Calculations with PET-OMat-S in UPET were carried out for 8 crystals of space group Cm, and the resulting longitudinal speed of sound and minimum optical phonon frequency are tabulated below.

| crystal | longitudinal speed of sound (km/s) | min. optical phonon at Γ (cm⁻¹) |
|---|---|---|
| Zn5HgTe5S | 3.492 | 20.5 |
| CdCu3O4 | 4.712 | 45.5 |
| AlInBAs3 | 5.121 | 69.8 |
| Hf6CoNi3Si6 | 5.271 | 68.7 |
| TiNbSiGe | 5.717 | 77.8 |
| Ga2In3N5 | 5.952 | 97.1 |
| HfW2SnN4O4 | 5.989 | 55.5 |
| Cr2WMoN4 | 7.557 | 126.9 |

Crystals with a higher longitudinal speed of sound are generally found to have a higher minimum optical phonon frequency as well, although the trend is not followed in every case. The trend does not hold for HfW2SnN4O4 and AlInBAs3: although HfW2SnN4O4 has the higher longitudinal speed of sound of the two (5.989 km/s against 5.121 km/s), its minimum optical phonon frequency of 55.5 cm⁻¹ is lower than the 69.8 cm⁻¹ of AlInBAs3. At one end of the range lies Cr2WMoN4, whose longitudinal speed of sound of 7.557 km/s is the highest in the table. At the other end lies Zn5HgTe5S, with 3.492 km/s.